**Calculated density and mean nearest-neighbour distance for crystals that contain selenium**

The table lists 18 crystals that contain selenium with their density and mean nearest-neighbour distance, calculated with SevenNet-0 in SevenNet.

```json
[
  {"crystal": "HfTiSe4", "structure": "P2_1/m", "density (g/cm³)": 6.8, "mean nearest-neighbour distance (Å)": 2.6432},
  {"crystal": "Cd5Te4Se", "structure": "R3m", "density (g/cm³)": 5.4, "mean nearest-neighbour distance (Å)": 2.8141},
  {"crystal": "LuTlSe2", "structure": "R-3m", "density (g/cm³)": 7.8, "mean nearest-neighbour distance (Å)": 2.9623},
  {"crystal": "ZnAl2Se4", "structure": "spinel", "density (g/cm³)": 4.7, "mean nearest-neighbour distance (Å)": 2.5177},
  {"crystal": "Cd4TeSeS2", "structure": "Pmmm", "density (g/cm³)": 6.3, "mean nearest-neighbour distance (Å)": 2.8301},
  {"crystal": "Cs4Ga3BSe12", "structure": "P1", "density (g/cm³)": 4.1, "mean nearest-neighbour distance (Å)": 2.5948},
  {"crystal": "InCuSeS", "structure": "Cc", "density (g/cm³)": 5.1, "mean nearest-neighbour distance (Å)": 2.3996},
  {"crystal": "Ir2Se3", "structure": "Pbcn", "density (g/cm³)": 11.1, "mean nearest-neighbour distance (Å)": 2.4735},
  {"crystal": "KAg3Se2", "structure": "C2/m", "density (g/cm³)": 5.7, "mean nearest-neighbour distance (Å)": 2.7912},
  {"crystal": "CaMgSe2", "structure": "P4/mmm", "density (g/cm³)": 3.9, "mean nearest-neighbour distance (Å)": 2.8686},
  {"crystal": "ZrHfTi2Se8", "structure": "C222", "density (g/cm³)": 5.4, "mean nearest-neighbour distance (Å)": 2.5818},
  {"crystal": "ScBi3Se2O4", "structure": "Amm2", "density (g/cm³)": 8.2, "mean nearest-neighbour distance (Å)": 2.3999},
  {"crystal": "ZnPbTeSe", "structure": "R3m", "density (g/cm³)": 5.8, "mean nearest-neighbour distance (Å)": 2.6745},
  {"crystal": "GaTlSe2", "structure": "I4/mcm", "density (g/cm³)": 6.5, "mean nearest-neighbour distance (Å)": 2.6702},
  {"crystal": "CuSeO4", "structure": "Cmcm", "density (g/cm³)": 4.5, "mean nearest-neighbour distance (Å)": 1.7293},
  {"crystal": "Cd2SeS", "structure": "Pmc2_1", "density (g/cm³)": 5.0, "mean nearest-neighbour distance (Å)": 2.6033},
  {"crystal": "Fe2SeI2O", "structure": "P4mm", "density (g/cm³)": 5.5, "mean nearest-neighbour distance (Å)": 2.4892},
  {"crystal": "MgHg3Se2S2", "structure": "Amm2", "density (g/cm³)": 6.3, "mean nearest-neighbour distance (Å)": 2.5821}
]
```

Of all entries, Ir2Se3 has the highest density (11.1 g/cm³) and CaMgSe2 has the lowest (3.9 g/cm³). The mean nearest-neighbour distance and the density vary here without a clear connection. These results say nothing about whether each crystal can be made. Several exist only as calculated structures.